Calculated distance to the site's neighbours and maximum atomic spin moment of point defects in crystals that contain rubidium

This report covers 13 point defects in crystals that contain rubidium. Their distance to the site's neighbours and maximum atomic spin moment were obtained from PBEsol calculations carried out in the unnamed code and are given in the following table.

```
crystal	crystal structure	defect	mean distance to neighbours (Å)	max. spin moment of an atom (μB)
RbLaS2	R-3m	As-doped, cell of 28 atoms	3.01	0.44
RbCeSeO	Pmm2	25% As, +1.2% biaxial strain in the (001) plane	2.83	0.69
CsRbIn2Te4	C2	As-doped, cell of 32 atoms	2.64	0.33
RbFe2Bi2	I4/mmm	10% Sb	2.61	2.23
Rb2SnCl6	Fm-3m	Bi-doped, cell of 36 atoms	2.59	0.13
Rb3Cr2Cl9	P6_3/mmc	W-doped, cell of 28 atoms	2.40	2.55
RbKAl2F8	Cmmm	Ge-doped, cell of 24 atoms	1.97	0.22
Rb2IBrO6	R3m	16.7% N	1.90	0.58
RbBF4	Cmcm	Zn-doped, cell of 36 atoms	1.81	0.26
RbKAs2F12	P-1	Si-doped, cell of 32 atoms	1.69	0.15
Rb3As5O9	P31m	Si-doped, cell of 34 atoms	1.65	0.08
Rb2MnCl6	Fm-3m	O-doped, cell of 36 atoms	1.60	2.79
RbCOF3	P2_1/c	N-doped, cell of 24 atoms	1.31	0.36
```

Within this set of crystals, the maximum atomic spin moment gives no reliable indication of the distance to the site's neighbours. Averaged over the 3 crystals that contain chlorine, the maximum atomic spin moment is 1.82 μB. For the remaining crystals the mean is 0.53 μB.